Using LAK in VASP 6.6.1, we computed the electron affinity and minimum direct gap of 13 films that contain aluminium. The table summarizes what came out. The structures used here were first relaxed with PBEsol. The tabulated values were then calculated on those fixed structures.

```
crystal	crystal structure	film	electron affinity (eV)	minimum direct gap (eV)
Al6SbAs2P3(100)	C2	6.0 Å	5.0	0.411
Al3Sb2P(100)	Imm2	6.3 Å	5.0	0.550
AlGa2SbAs2(010)	Imm2	6.2 Å	4.7	0.822
Al2GaInP4(010)	Cm	5.9 Å	4.9	0.941
InAlN2(11-20)	R3m	5.0 Å	4.2	1.004
AlGa2Sb2As(010)	Imm2	8.5 Å	3.9	1.188
AlB3PN3(010)	Cm	7.0 Å	3.9	1.309
ScAlN2(001)	I4_1/amd	4.2 Å	2.4	1.418
AlSb(11-20)	–	11 Å, Sb at the surface	3.7	1.736
Al5Sb3P2(11-20)	–	11 Å, P at the surface	3.8	1.860
Al2SiGeO7(010)	Cm	11.8 Å	3.9	3.776
Al3InO6(100)	–	12 Å, In at the surface	2.9	3.898
LiAlO2(001)	P4_12_12	6.3 Å	2.3	4.409
```

Sorting by electron affinity and by minimum direct gap gives broadly opposite orders, since crystals with a larger electron affinity tend to have a smaller minimum direct gap. A counterexample: Al2SiGeO7(010) (electron affinity 3.9 eV, minimum direct gap 3.776 eV) and ScAlN2(001) (electron affinity 2.4 eV, minimum direct gap 1.418 eV). The electron affinity of Al2SiGeO7(010) is larger, yet its minimum direct gap is larger. Of the crystals listed, LiAlO2(001) has the largest minimum direct gap (4.409 eV) and Al6SbAs2P3(100) has the smallest minimum direct gap (0.411 eV). Group the rows into the 3 crystals that contain oxygen and the rest. The first group has a mean minimum direct gap of 4.028 eV, the second a mean of 1.124 eV.